## A computational survey of basal-plane lattice thermal conductivity at 300 K and maximum zone-centre phonon frequency without LO shift in crystals of space group I-42m

For 10 crystals of space group I-42m, the table lists the basal-plane lattice thermal conductivity at 300 K and maximum zone-centre phonon frequency without LO shift as computed with PBEsol. I ran all calculations in the unnamed code.

| crystal | basal-plane lattice thermal conductivity at 300 K (W/(m K)) | max. phonon at Γ, no LO shift (cm⁻¹) |
|---|---|---|
| Cu2ZnSnS4 | 13.7 | 343.3 |
| Cu2HgSnS4 | 2.9 | 337.2 |
| Cu3SbS4 | 7.7 | 306.1 |
| In4SbAsP2 | 14.7 | 299.1 |
| MgCu2GeTe4 | 5.8 | 258.8 |
| Cu3SbSe4 | 5.2 | 207.9 |
| InCd2AgSe4 | 2.8 | 202.6 |
| Cu3SbTe4 | 5.2 | 187.0 |
| InAgHg2Te4 | 1.6 | 160.8 |
| TlAgHg2Te4 | 1.6 | 144.8 |

In general, the basal-plane lattice thermal conductivity at 300 K is higher where the maximum zone-centre phonon frequency without LO shift is higher, although the trend is not strict. Compare Cu2HgSnS4 and MgCu2GeTe4. The maximum zone-centre phonon frequency without LO shift of Cu2HgSnS4 is higher (337.2 cm⁻¹ against 258.8 cm⁻¹), but its basal-plane lattice thermal conductivity at 300 K is lower (2.9 W/(m K) against 5.8 W/(m K)), contrary to the tendency. Along the series Cu3SbS4 306.1 cm⁻¹, Cu3SbSe4 207.9 cm⁻¹, Cu3SbTe4 187.0 cm⁻¹, the maximum zone-centre phonon frequency without LO shift falls at every step.